The table below lists distance to the site's neighbours and change in volume per atom for 10 point defects in crystals that contain oxygen. All values are calculated, using PBEsol in Quantum ESPRESSO 7.5.

```
crystal    crystal structure                                         defect  mean distance to neighbours (Å)  change in volume (%)
Ta2O5                   Cmmm                                           5% F                           2.0275                  0.37
RbLaGe2O6             P4/mmm                                        8.33% N                           1.9259                  0.98
LiNbO3                   R3c                                         25% Cu                           2.3857                  1.14
Ba2YCu3O7               Pmmm                                       14.3% Cl                           2.3452                 17.12
ZnHgO2                   R3m                                          25% N                           2.0250                 -1.63
ScInO3              P6_3/mmc                     Sn-doped, cell of 30 atoms                           2.1766                  0.97
Al6O                    R-3m                                         25% Cl                           2.7412                 -0.99
Mg2ZnHgO4               Pmmm  25% Sb, +1% biaxial strain in the (100) plane                           2.3872                  5.72
NbPO5                 P4/nmm                     Si-doped, cell of 28 atoms                           1.6210                  0.72
BaAlBO3F2              P-62c                     La-doped, cell of 48 atoms                           2.8075                 -0.85
```

La-doped BaAlBO3F2 has the largest distance to the site's neighbours, at 2.8075 Å. Si-doped NbPO5 has the smallest, at 1.6210 Å. There is no clear trend between distance to the site's neighbours and change in volume per atom in these crystals. The distance to the site's neighbours is almost equal for Ba2YCu3O7 with 14.3% Cl (2.3452 Å) and Mg2ZnHgO4 with 25% Sb (2.3872 Å). The change in volume per atom is not. It is 17.12 % for Ba2YCu3O7 with 14.3% Cl and 5.72 % for Mg2ZnHgO4 with 25% Sb.